This page collects calculated work function and net spin moment per atom for 8 films with (100) faces. The calculations used optB88-vdW as implemented in SIESTA. Before these calculations, all structures had been relaxed with PBEsol.

| crystal | crystal structure | film | work function (eV) | net moment per atom (μB) |
|---|---|---|---|---|
| TiCrO4(100) | Cmmm | 9.6 Å | 6.469 | 0.3 |
| Co4NiPt2(100) | C2/m | 8.5 Å | 4.915 | 1.2 |
| CoPdGe(100) | P4/nmm | 5.4 Å | 4.675 | 0.3 |
| CoRuSi2(100) | P2_1 | 4.6 Å | 4.670 | 0.0 |
| ZrFe2Si2(100) | I4/mmm | 7.6 Å | 4.498 | 0.2 |
| CoPd(100) | Pmmn | 4.0 Å | 4.473 | 1.1 |
| CoNiCu(100) | Imm2 | 4.9 Å | 4.302 | 0.8 |
| Ti2V2CN(100) | C2/m | 10.2 Å | 3.044 | 0.1 |

The net spin moment per atom and the work function show no clear relation in this table. Of all entries, TiCrO4(100) reaches the largest work function with 6.469 eV, while Ti2V2CN(100) stays at 3.044 eV, the smallest value listed.